### Table: effective electron mass and band gap for crystals that contain oxygen

We ran PBE calculations in Quantum ESPRESSO 7.5 on 9 crystals that contain oxygen and collected their effective electron mass and band gap in the table below. Keep in mind that the mean atomic mass is fixed by the formula and is not an output of the calculations.

```
crystal	electron mass (mₑ)	band gap (eV)	mean atomic mass (u)
MgZnAl4O8 (F-43m)	0.36	4.33	23.26
Mg2WMoH4O10 (P1)	5.09	4.15	27.36
ZnAl2O4 (spinel)	0.34	3.86	26.19
La2O3 (Ia-3)	0.65	3.54	65.16
ScAlO3 (I4/mcm)	1.25	2.79	23.99
Sc3Zn2InO8 (Cm)	0.33	2.26	36.32
Zn2Al2O5 (P6_3/mmc)	0.30	2.03	29.41
MgSiO3 (Cm)	0.43	1.37	20.08
Ag3BO3 (R-3c)	0.58	0.94	54.63
```

Do not look for a trend between the band gap and the effective electron mass here, because the table does not show one. The 3 crystals that contain magnesium have a mean effective electron mass of 1.96 mₑ. The others average 0.57 mₑ. The effective electron mass ranges from 0.30 mₑ for Zn2Al2O5 up to 5.09 mₑ for Mg2WMoH4O10.